Comparing band gap, mean nearest-neighbour distance and surface energy across films with (11-20) faces

The table below lists the band gap, mean nearest-neighbour distance and surface energy of 12 films with (11-20) faces, and every value in it was calculated with PBE in VASP.

\begin{tabular}{lrrrrr}
\hline
crystal & crystal structure & film & band gap (eV) & mean nearest-neighbour distance (Å) & surface energy (J/m²) \\
\hline
AlInSbP(11-20) & R3m & 4.3 Å & 1.6 & 2.474 & 0.28 \\
BaCd2BiSb(11-20) & P3m1 & 9.9 Å & 0.4 & 3.032 & 0.35 \\
CdPt2Sn(11-20) & P-6m2 & 6.2 Å & 0.0 & 2.711 & 0.90 \\
Al(11-20) & hcp & 15.8 Å & 0.0 & 2.797 & 0.97 \\
Nb2CN(11-20) & P3m1 & 6.6 Å & 0.0 & 1.990 & 1.44 \\
Ti(11-20) & hcp & 5.9 Å & 0.0 & 2.733 & 1.90 \\
AgW2(11-20) & CdI2 type & 4.6 Å & 0.0 & 2.596 & 2.03 \\
Ni(11-20) & hcp & 3.7 Å & 0.0 & 2.339 & 2.17 \\
RuMo(11-20) & R-3m & 8.3 Å & 0.0 & 2.594 & 2.46 \\
SiC(11-20) & P3m1 & 6.2 Å & 0.0 & 1.718 & 2.50 \\
Ta2Nb2CN3(11-20) & P3m1 & 7.5 Å & 0.0 & 2.138 & 2.83 \\
TaNbN2(11-20) & P-6m2 & 4.4 Å & 0.0 & 2.109 & 2.99 \\
\hline
\end{tabular}

In most cases, the crystal with the higher surface energy of a pair is also the one whose band gap is smaller, so one property tends to fall as the other rises. Averaged over the 3 crystals that contain niobium, the surface energy is 2.42 J/m². For all the other crystals, the average is 1.51 J/m².